The 14 crystals that contain gallium in the table below were treated with PBE in VASP, and their calculated band gap and transverse speed of sound are listed. The mean atomic mass is not a calculated quantity but follows directly from the chemical formula.

| crystal | structure | mean atomic mass (u) | band gap (eV) | transverse speed of sound (km/s) |
|---|---|---|---|---|
| GaIr | CsCl type | 131 | 0.000 | 1.6 |
| GaIn2SbAs2 | P-3m1 | 95 | 0.000 | 1.7 |
| GaAgO2 | P3m1 | 52 | 0.000 | 1.8 |
| Ga3InSb2As2 | Amm2 | 90 | 0.000 | 2.3 |
| Al2Ga2Sb3As | Pm | 79 | 0.234 | 2.6 |
| GaInAsN | I2_12_12_1 | 68 | 0.000 | 2.6 |
| YGaN2 | P-4m2 | 47 | 0.390 | 2.6 |
| Ga2BAs3 | P3m1 | 63 | 0.000 | 3.1 |
| Al4GaAs4P | R3m | 51 | 1.246 | 3.4 |
| YAlGaN3 | Cm | 38 | 2.427 | 3.7 |
| Ti2AlGa | Cmmm | 48 | 0.000 | 3.8 |
| YGa3N4 | Pm-3m | 44 | 0.000 | 3.9 |
| YSc2GaN4 | P4/mmm | 38 | 0.298 | 4.8 |
| Sc3Al2GaN6 | C2/m | 29 | 1.036 | 5.3 |

The transverse speed of sound broadly decreases as the mean atomic mass increases across the table. The comparison of Al2Ga2Sb3As with GaAgO2 runs counter to this trend. Although Al2Ga2Sb3As has the higher mean atomic mass of the two (79 u against 52 u), its transverse speed of sound is higher (2.6 km/s against 1.8 km/s).